Using SIESTA and vdW-DF2, we obtained the work function and density of states near the Fermi level of 7 films with (001) faces, listed in the table that follows. We used structures that had previously been relaxed with PBEsol.

| crystal | crystal structure | film | work function (eV) | DOS within 0.2 eV of the Fermi level (states/eV per atom) |
|---|---|---|---|---|
| NiSi(001) | P2_13 | 6.7 Å | 4.62 | 0.372 |
| HfC(001) | rock salt | 6.9 Å | 3.86 | 0.168 |
| LaNiBN(001) | P4/nmm | 7.4 Å | 1.98 | 0.549 |
| Ti3Nb2C5(001) | – | 11 Å, Nb at the surface | 3.58 | 0.244 |
| TiSiGe(001) | C2/c | 6.5 Å | 3.88 | 0.961 |
| TiC(001) | – | 11 Å, Ti at the surface | 4.66 | 0.162 |
| CoNiSi2(001) | P2_1 | 4.4 Å | 4.74 | 0.520 |

Looking at the density of states near the Fermi level, the largest value belongs to TiSiGe(001) (0.961 states/eV per atom) and the smallest to TiC(001) (0.162 states/eV per atom). In this table, the work function shows no clear dependence on the density of states near the Fermi level. The mean density of states near the Fermi level is 0.191 states/eV per atom among the 3 entries that contain carbon and 0.601 states/eV per atom among those that do not.